**Calculated basal-plane product of resistivity and mean free path, Drude plasma energy and Young's modulus for elemental crystals**

This entry holds the basal-plane product of resistivity and mean free path, Drude plasma energy and Young's modulus of 11 elemental crystals, as calculated with PBE in VASP.

| crystal | structure | basal-plane product of resistivity and mean free path (×10⁻¹⁶ Ω m²) | Drude plasma energy (eV) | Young's modulus (GPa) |
|---|---|---|---|---|
| Sc | hcp | 14.14 | 3.8 | 80 |
| Os | hcp | 6.49 | 8.4 | 643 |
| Ir | hcp | 5.00 | 9.1 | 382 |
| Au | I4/mmm | 8.70 | 8.7 | 53 |
| Ru | hcp | 5.21 | 8.6 | 494 |
| Ag | P6_3/mmc | 8.64 | 8.8 | 76 |
| Ag | hcp | 8.42 | 8.9 | 77 |
| Co | hcp | 7.22 | 6.3 | 271 |
| Bi | R-3m | 76.97 | 2.2 | 29 |
| Tc | hcp | 5.66 | 8.1 | 367 |
| Ti | hcp | 12.77 | 3.8 | 120 |

Crystals with a higher Young's modulus tend to have a smaller basal-plane product of resistivity and mean free path, though not in every case. The tendency does not hold for Sc and Au. Although Sc has the higher Young's modulus, 80 GPa compared with 53 GPa, its basal-plane product of resistivity and mean free path of 14.14 ×10⁻¹⁶ Ω m² is larger than the 8.70 ×10⁻¹⁶ Ω m² of Au. Comparing Os with Ir gives one more exception. The basal-plane product of resistivity and mean free path of Os is larger than that of Ir (6.49 ×10⁻¹⁶ Ω m² and 5.00 ×10⁻¹⁶ Ω m²), even though Os has the higher Young's modulus (643 GPa and 382 GPa).